## Computed band gaps of crystals with the wurtzite structure

We computed band gaps with RPBE+D3 in GPAW 26.7.0 for 7 crystals with the wurtzite structure, and the table gives the results. For the structures, we relied on a prior relaxation with PBEsol. The mean atomic mass column is not a result of the calculations but follows from the formula.

```
crystal  band gap (eV)  mean atomic mass (u)
BP                 1.2                  20.9
BAs                1.3                  42.9
AgCl               1.4                  71.7
GaP                1.5                  50.3
AlAs               1.8                  51.0
MgSe               2.7                  51.6
BN                 5.5                  12.4
```

In this table, the mean atomic mass and the band gap show no clear relation to each other. Looking at the band gap, BN sits at the top with 5.5 eV, while BP is at the bottom with 1.2 eV. Look at BN 5.5 eV, BP 1.2 eV, BAs 1.3 eV: a single element moves down its group, yet the band gap follows no steady trend.